### Results on Fermi velocity and volume per atom for crystals of space group P3m1

The table below lists the Fermi velocity and volume per atom of 11 crystals of space group P3m1, as calculated with PBEsol in VASP.

| crystal | mean Fermi velocity (×10⁵ m/s) | volume per atom (Å³) |
|---|---|---|
| CuAgSnBi | 8.606 | 21.725 |
| InNiPdSn | 5.744 | 19.617 |
| InNiSn | 7.067 | 19.380 |
| TiSnO | 4.006 | 18.695 |
| HfSnSO | 3.484 | 17.971 |
| ZnHgSO | 1.951 | 17.774 |
| Cu2AgIr | 4.931 | 13.539 |
| CdCuO2 | 1.731 | 13.439 |
| Ni2SO | 2.856 | 12.482 |
| FeCoCu | 2.671 | 10.814 |
| MnFe2Co | 2.779 | 9.914 |

At the upper end of the range, CuAgSnBi reaches a volume per atom of 21.725 Å³. At the lower end stands MnFe2Co, with 9.914 Å³. Crystals with a larger volume per atom tend to have a higher Fermi velocity as well, although the relation is not strict. This does not hold for ZnHgSO and Ni2SO. The volume per atom is 17.774 Å³ for ZnHgSO and 12.482 Å³ for Ni2SO, while the Fermi velocity is 1.951 ×10⁵ m/s and 2.856 ×10⁵ m/s, so the Fermi velocity of ZnHgSO is lower.